Effective electron mass and minimum direct gap of crystals that contain silicon

Below are effective electron mass and minimum direct gap of 15 crystals that contain silicon. None of the values is measured. They were computed in VASP 6.6.1 with LDA. The structures were relaxed beforehand with PBEsol. The mean atomic mass column needs no calculation. The formula alone fixes it. Whether each crystal can be made is not shown here. Some are purely hypothetical.

<table>
<tr><th>crystal</th><th>structure</th><th>electron mass (mₑ)</th><th>minimum direct gap (eV)</th><th>mean atomic mass (u)</th></tr>
<tr><td>LaScSi2O7</td><td>C2</td><td>2.0</td><td>4.830</td><td>32</td></tr>
<tr><td>Si3N4</td><td>P31c</td><td>0.7</td><td>4.588</td><td>20</td></tr>
<tr><td>ScGaSi2O7</td><td>C2</td><td>0.7</td><td>4.100</td><td>26</td></tr>
<tr><td>SiGe2CN4O2</td><td>P1</td><td>0.6</td><td>3.862</td><td>27</td></tr>
<tr><td>ScInSi2O7</td><td>C2</td><td>0.5</td><td>3.572</td><td>30</td></tr>
<tr><td>SiO2</td><td>P4_32_12</td><td>0.5</td><td>5.315</td><td>20</td></tr>
<tr><td>SiO2</td><td>P2_1/c</td><td>0.5</td><td>5.510</td><td>20</td></tr>
<tr><td>LuYSi2O7</td><td>C2</td><td>0.5</td><td>4.680</td><td>39</td></tr>
<tr><td>Mg2ZrSiO6</td><td>Pmm2</td><td>0.4</td><td>3.157</td><td>26</td></tr>
<tr><td>Mg2SiGeO6</td><td>R3</td><td>0.4</td><td>4.801</td><td>25</td></tr>
<tr><td>Si3Ge3N8</td><td>R3</td><td>0.4</td><td>2.986</td><td>30</td></tr>
<tr><td>HfSi2Ge3N8</td><td>Pm</td><td>0.4</td><td>2.441</td><td>40</td></tr>
<tr><td>SiGeAs2O</td><td>Cc</td><td>0.3</td><td>0.919</td><td>53</td></tr>
<tr><td>ZnSiCS</td><td>R3m</td><td>0.3</td><td>1.957</td><td>34</td></tr>
<tr><td>Si3GeP4SeO</td><td>P1</td><td>0.3</td><td>1.066</td><td>38</td></tr>
</table>

The largest minimum direct gap belongs to SiO2 (P2_1/c), at 5.510 eV. The smallest belongs to SiGeAs2O, at 0.919 eV. The minimum direct gap and the effective electron mass tend to rise together. Crystals with a larger minimum direct gap mostly have a larger effective electron mass. Compare SiO2 (P4_32_12) with Si3N4. The minimum direct gap of SiO2 (P4_32_12) is larger, at 5.315 eV against 4.588 eV. The effective electron mass of SiO2 (P4_32_12) is smaller, at 0.5 mₑ against 0.7 mₑ. This breaks the trend. LaScSi2O7 and Mg2SiGeO6 have nearly the same minimum direct gap: 4.830 eV and 4.801 eV. Their effective electron masses differ clearly: 2.0 mₑ and 0.4 mₑ. A mean minimum direct gap of 2.679 eV holds for the 6 crystals that contain germanium. The remaining ones average 4.190 eV.